## The effective electron mass, effective hole mass and band gap of crystals that contain oxygen as calculated

I used SIESTA 5.4.2 with PBEsol to calculate the effective electron mass, effective hole mass and band gap of 6 crystals that contain oxygen. The table collects the results. The mean atomic mass is listed for reference and follows from the formula alone.

```
crystal             electron mass (mₑ)  mean atomic mass (u)  hole mass (mₑ)  band gap (eV)
Mg3Zn4O7 (Imm2)                  0.240                  31.9            1.16           1.70
Sr2VGaO6 (Fm-3m)                 1.514                  39.2            1.11           1.45
BaZrAl2O6 (P4/mmm)               0.578                  37.9            0.79           1.65
TaAlN2O (C2/m)                   0.461                  50.4            0.70           1.14
PbZrO3 (P4mm)                    0.309                  69.3            0.55           2.16
TaAlPb2O6 (Fm-3m)                0.262                  71.8            0.43           2.62
```

Where the band gap is larger, the effective electron mass tends to be smaller. One deviation concerns Sr2VGaO6 and TaAlN2O: with 1.45 eV against 1.14 eV, Sr2VGaO6 has the larger band gap, yet its effective electron mass, 1.514 mₑ, is larger than the 0.461 mₑ of TaAlN2O. In this table the largest band gap belongs to TaAlPb2O6, with 2.62 eV, and the smallest band gap to TaAlN2O, with 1.14 eV.

The band gaps here come from PBEsol, which usually gives smaller values than measurements do.